## A look at crystals of space group Im-3m through their mean nearest-neighbour distance and density

For 9 crystals of space group Im-3m, we calculated the mean nearest-neighbour distance and density with PBE, using VASP 6.6.1. The results are collected in the table that follows. The mean atomic mass was not computed in the calculations but derived from the formula.

```
crystal      mean atomic mass (u)  mean nearest-neighbour distance (Å)  density (g/cm³)
Ti12Al3InN4                    41                                 2.24              4.8
Ti12AlIn3N4                    50                                 2.26              5.7
AlRu4Ge3                       81                                 2.62              9.8
AgMo7                          97                                 2.75             10.2
AlFe3Co4                       54                                 2.47              7.7
Re3MoO12                       53                                 1.89              6.4
Ta5W3                         182                                 2.82             17.4
Ba4HfSn3O12                    64                                 2.27              7.2
Mo3Sb7                        114                                 2.82              8.4
```

Crystals with a higher mean atomic mass tend to have a larger mean nearest-neighbour distance as well. Compare Re3MoO12 and Ti12Al3InN4: the mean atomic mass is higher for Re3MoO12 (53 u, against 41 u), while the mean nearest-neighbour distance is smaller (1.89 Å, against 2.24 Å). Although AlFe3Co4 and Re3MoO12 share almost the same mean atomic mass, 54 u and 53 u, the mean nearest-neighbour distance of AlFe3Co4 is 2.47 Å and that of Re3MoO12 is 1.89 Å.